**Computed density and formation energy of crystals that contain tellurium**

Calculations with PET-MAD-S 1.6 in UPET 0.3.1 were carried out for 12 crystals that contain tellurium. The table lists the resulting density and formation energy.

```
crystal              density (g/cm³)  formation energy (eV/atom)
SrAu4TeC (R3m)                11.102                       0.224
W5Te8 (C2/m)                  10.327                       0.082
GeSb2Te2S2 (I-4m2)             5.330                       0.004
Ga6SbPTe4 (C2/m)               6.416                      -0.150
Hg4TeSe2S (Pm)                 7.693                      -0.219
GeSn4Te3S2 (I4mm)              5.712                      -0.242
GaAgTe2 (I-42d)                5.838                      -0.354
Al2CuAgTe4 (Aem2)              5.230                      -0.398
CdSnTeSe (R3m)                 6.525                      -0.429
Zn6Te3SeS2 (P31m)              5.187                      -0.716
MgZn2Te3 (P3m1)                4.938                      -0.744
MgZn4Te3Se2 (I-4m2)            5.104                      -0.810
```

Crystals with a higher density generally had a higher formation energy as well. Against the tendency, CdSnTeSe shows a higher density than GeSb2Te2S2 (6.525 g/cm³ vs. 5.330 g/cm³), while its formation energy is lower (-0.429 eV/atom vs. 0.004 eV/atom). Of all entries, SrAu4TeC had the highest density (11.102 g/cm³) and MgZn2Te3 the lowest (4.938 g/cm³). A mean density of 5.076 g/cm³ was found for the 3 crystals that contain zinc, compared with 7.130 g/cm³ for the remainder.